### Table of effective hole mass, band gap, mean nearest-neighbour distance and formation energy for crystals of space group C222

Here 16 crystals of space group C222 are listed with effective hole mass, band gap, mean nearest-neighbour distance and formation energy. These values were calculated in VASP with r2SCAN.

\begin{tabular}{lrrrr}
\hline
crystal & hole mass (mₑ) & band gap (eV) & mean nearest-neighbour distance (Å) & formation energy (eV/atom) \\
\hline
Y2Sc5AlN8 & 0.359 & 0.58 & 2.2352 & -1.93 \\
AlGa2In2Sb5 & 0.066 & 0.37 & 2.7074 & -0.22 \\
AlGa5Sb6 & 0.083 & 0.60 & 2.6581 & -0.23 \\
Ga4B2SbAsP4 & 0.221 & 0.38 & 2.2509 & -0.14 \\
Al3SbAs2 & 0.261 & 1.26 & 2.5044 & -0.48 \\
Y2Sc5GaN8 & 0.371 & 0.75 & 2.2577 & -1.81 \\
Al2B4PN5 & 0.675 & 2.51 & 1.7092 & -0.87 \\
Cd6Te4SeS & 0.220 & 1.00 & 2.7158 & -0.61 \\
AlGa5As6 & 0.145 & 1.19 & 2.4533 & -0.49 \\
Ga6AsP5 & 0.211 & 1.78 & 2.3670 & -0.51 \\
In3As2P & 0.072 & 0.38 & 2.5953 & -0.38 \\
Al2B4P5N & 0.404 & 0.65 & 1.9278 & -0.20 \\
Al6SbAs4P & 0.290 & 1.52 & 2.4465 & -0.57 \\
MgZnCd3Te4Se & 0.271 & 1.44 & 2.6992 & -0.69 \\
Ti2GeO6 & 2.333 & 4.16 & 1.7781 & -2.70 \\
Y2Sc5InN8 & 0.402 & 0.89 & 2.2636 & -1.83 \\
\hline
\end{tabular}

Crystals with a larger mean nearest-neighbour distance mostly have a smaller effective hole mass. The rule has exceptions. Compare Cd6Te4SeS with In3As2P. The mean nearest-neighbour distance of Cd6Te4SeS is larger: 2.7158 Å against 2.5953 Å. The effective hole mass of Cd6Te4SeS is larger: 0.220 mₑ against 0.072 mₑ.